Computed values for crystals of space group Pnma: band gap and effective electron mass

Calculated with r2SCAN+rVV10 in VASP, the band gap and effective electron mass of 7 crystals of space group Pnma are set out below. All crystal structures were relaxed beforehand with r2SCAN+D3(BJ). The mean atomic mass requires no calculation, being determined by the formula.

| crystal | band gap (eV) | mean atomic mass (u) | electron mass (mₑ) |
|---|---|---|---|
| SbSI | 1.879 | 94 | 0.365 |
| In2SeS | 1.058 | 85 | 0.149 |
| SbSBr | 1.936 | 78 | 0.412 |
| As2S3 | 1.315 | 49 | 0.357 |
| As2Se3 | 0.870 | 77 | 0.293 |
| SbSCl | 1.837 | 63 | 0.655 |
| As2Te3 | 0.315 | 107 | 0.172 |

The band gaps and effective electron masses broadly rise together: crystals with a larger band gap mostly show a larger effective electron mass. Compare SbSI with SbSCl: the band gap is 1.879 eV for SbSI and 1.837 eV for SbSCl, so larger for SbSI, whereas the effective electron mass of SbSI, 0.365 mₑ, is smaller than that of SbSCl, 0.655 mₑ.